## Calculated band gaps for crystals of space group Cmmm that contain zinc

For 6 crystals of space group Cmmm that contain zinc, band gaps were computed with LDA, using FLEUR, and are collected below. For the structures, a prior PBEsol relaxation was used. For reference, the mean atomic mass is read off the formula rather than calculated.

| crystal | mean atomic mass (u) | band gap (eV) |
|---|---|---|
| ZnCdO2 | 52.45 | 0.00 |
| TaZn2 | 103.90 | 0.00 |
| Zn4Ni3Ag | 68.18 | 0.00 |
| Mg5ZnO6 | 23.57 | 2.80 |
| Mg5ZnSe6 | 55.06 | 0.54 |
| MgZnO2 | 30.42 | 1.97 |

Crystals with a higher mean atomic mass tend to have a smaller band gap, though not in every case. Not every pair follows the tendency. The mean atomic mass of Mg5ZnSe6 is higher than that of ZnCdO2 (55.06 u versus 52.45 u), while its band gap of 0.54 eV is larger than the 0.00 eV of ZnCdO2. Those that contain magnesium, 3 in number, average a band gap of 1.77 eV. For the other crystals the mean is 0.00 eV.